Values of outward shift of the neighbours, gap between filled and empty levels and maximum shift of a host atom for point defects in crystals that contain selenium

This table contains calculated outward shift of the neighbours, gap between filled and empty levels and maximum shift of a host atom for 8 point defects in crystals that contain selenium. Method: rVV10. Code: unnamed code.

\begin{tabular}{lrrrrr}
\hline
crystal & crystal structure & defect & mean outward shift of neighbours (Å) & gap between filled and empty levels (eV) & max. shift of a host atom (Å) \\
\hline
GeSb2Se4 & R3m & Ge vacancy, cell of 27 atoms & -0.01 & 0.00 & 0.206 \\
Ge4Se3S & Pm & Ge vacancy (site 4 of 4), cell of 31 atoms & 0.05 & 0.00 & 0.244 \\
GeSe & Pnma & Ge vacancy, +2\% biaxial strain in the (100) plane, cell of 31 atoms & -0.10 & 0.00 & 0.357 \\
GeSb2Te2Se2 & R3m & Te vacancy (6-fold site), cell of 27 atoms & -0.15 & 0.02 & 0.514 \\
Zr3TiSe3S5 & P3m1 & Zr vacancy (site 2 of 3), cell of 35 atoms & 0.00 & 0.21 & 1.431 \\
Ge4TeSe2S & Pm & Ge-on-Te antisite, cell of 32 atoms & -0.10 & 0.13 & 0.348 \\
Mo2TeSeS2 & P3m1 & Se-on-Mo antisite (next to 3 S and 3 Te), cell of 24 atoms & 0.16 & 0.00 & 0.228 \\
GeSnSe2 & Pmn2\_1 & Sn-on-Ge antisite, cell of 32 atoms & 0.10 & 0.68 & 0.129 \\
\hline
\end{tabular}

The gap between filled and empty levels does not follow the maximum shift of a host atom in any consistent way here.